The table below lists the mean nearest-neighbour distance and minimum direct gap of 6 sheets that contain tellurium, all calculated with PBE+rVV10L in VASP.

```
crystal            form  mean nearest-neighbour distance (Å)  minimum direct gap (eV)
WTe2       single layer                               2.7322                     1.13
InSbTe2Se  single layer                               2.9452                     0.62
BiSbTe2Se  single layer                               3.0268                     1.05
BiSbTe3    single layer                               3.0692                     1.04
SnBiSbTe4  single layer                               3.0874                     0.87
Bi2Te3         2 layers                               3.1163                     0.57
```

At the upper end of the range of minimum direct gap lies WTe2 with 1.13 eV, and at the lower end Bi2Te3 with 0.57 eV. Crystals with a larger minimum direct gap tend to have a smaller mean nearest-neighbour distance. Compared with InSbTe2Se, BiSbTe3 has a larger minimum direct gap (1.04 eV vs. 0.62 eV) and still a larger mean nearest-neighbour distance (3.0692 Å vs. 2.9452 Å), contrary to the trend.